Table of elastic constant C44, elastic constant C13, elastic constant C33 and band gap for crystals that contain oxygen

Below are elastic constant C44, elastic constant C13, elastic constant C33 and band gap for 6 crystals that contain oxygen. They come from calculations with PBEsol, carried out in VASP.

| crystal | C44 (GPa) | C13 (GPa) | C33 (GPa) | band gap (eV) |
|---|---|---|---|---|
| NaInO (P4/mmm) | 37.6 | 22.5 | 234.1 | 0.000 |
| MgAs2O6 (P4_2/mnm) | 122.3 | 120.6 | 461.7 | 0.675 |
| SrCuO2 (P4/mmm) | 54.4 | 47.9 | 174.4 | 0.000 |
| PdGeO2 (P4/mmm) | 3.4 | 75.5 | 137.9 | 0.000 |
| BeO (wurtzite) | 136.9 | 89.4 | 474.3 | 7.469 |
| KYSn2O6 (P4/mmm) | 75.2 | 87.7 | 322.7 | 1.478 |

On the whole, the elastic constant C44 rises with the band gap: where the band gap is larger, the elastic constant C44 is mostly higher too. The tendency does not hold for KYSn2O6 and MgAs2O6. Although KYSn2O6 has the larger band gap, 1.478 eV compared with 0.675 eV, its elastic constant C44 of 75.2 GPa is lower than the 122.3 GPa of MgAs2O6.